# Comparing crystals that contain calcium by densities of states near the Fermi level

Using VASP 6.6.1 and AM05, we calculated the densities of states near the Fermi level for 9 crystals that contain calcium, and the table shows the results. The atomic positions and cell shapes come from an earlier relaxation with PBEsol. The average atomic mass comes from the chemical formula rather than from the calculations.

| crystal | structure | DOS within 0.2 eV of the Fermi level (states/eV per atom) | mean atomic mass (u) |
|---|---|---|---|
| Ca2CuO3 | Immm | 0.116 | 31.9 |
| CaY2CrO6 | R-3 | 0.563 | 36.6 |
| CaMnFeP2 | I-4m2 | 0.858 | 42.6 |
| CaMnNiP2 | I-4m2 | 0.605 | 43.1 |
| CaMnCoP2 | I-4m2 | 0.442 | 43.2 |
| SrCaW2O6 | P4/mmm | 0.307 | 59.1 |
| CaMnIrP2 | I-4m2 | 0.461 | 69.8 |
| CaAlCuSb2 | P3m1 | 0.107 | 74.8 |
| CaPt5 | P6/mmm | 0.579 | 169.2 |

Of all the crystals here, CaMnFeP2 has the highest density of states near the Fermi level (0.858 states/eV per atom) and CaAlCuSb2 the lowest (0.107 states/eV per atom). Knowing the mean atomic mass of a crystal here tells you little about its density of states near the Fermi level.